For 9 films that contain aluminium, the work function and density of states near the Fermi level were calculated with WC in Quantum ESPRESSO. The values are given below. The calculations used structures previously relaxed with PBEsol.

\begin{tabular}{lrrrr}
\hline
crystal & crystal structure & film & work function (eV) & DOS within 0.2 eV of the Fermi level (states/eV per atom) \\
\hline
AlB2(11-20) & – & 8 Å, Al at the surface & 4.9 & 0.19 \\
Mn3Al3Ir2(0001) & – & 8 Å, Al at the surface & 4.7 & 0.92 \\
TaAlNiRu(110) & P4mm & 8.4 Å & 4.5 & 0.74 \\
Al3Rh(111) & Cu3Au type & 6.7 Å & 4.5 & 0.42 \\
Al3Cd2B10(11-20) & – & 8 Å, Cd at the surface & 4.4 & 0.23 \\
AlAu(001) & – & 12 Å, Al at the surface & 4.3 & 0.33 \\
Al3Au4Sn(001) & – & 12 Å, Sn at the surface & 4.3 & 0.37 \\
Al4RuMo(010) & Cmmm & 16.9 Å & 3.8 & 0.63 \\
Y2AlNi2(100) & Immm & 8.3 Å & 3.6 & 0.88 \\
\hline
\end{tabular}

The work function is of no clear help in judging the density of states near the Fermi level for these crystals. The work function of AlB2(11-20), 4.9 eV, is the largest work function in the table. At the other end stands Y2AlNi2(100) with 3.6 eV.